Calculated density, volume per atom and band gap for crystals that contain oxygen

This table lists the density, volume per atom and band gap of 8 crystals that contain oxygen. The values were calculated with PBEsol in SIESTA.

```
crystal            density (g/cm³)  volume per atom (Å³)  band gap (eV)
Mg4ZnO5 (I4/m)               4.227                 9.530           3.27
La4Sn3PbO4 (I4mm)            7.082                23.113           0.00
TaHO2 (P4/mmm)               6.348                13.991           1.22
Au6SbAsO8 (P23)             10.906                14.335           0.00
SrCuPbO4 (I4mm)              7.856                12.754           0.00
Ba2CuClO2 (R-3m)             4.600                24.404           2.40
ScWO4 (Cmmm)                 7.029                11.529           0.00
MgCd2O3 (Imm2)               5.553                14.809           0.50
```

In most cases, a higher density goes with a smaller band gap. One exception can be seen when TaHO2 is compared with MgCd2O3. TaHO2 has the higher density, 6.348 g/cm³ against 5.553 g/cm³. But its band gap is larger, 1.22 eV against 0.50 eV.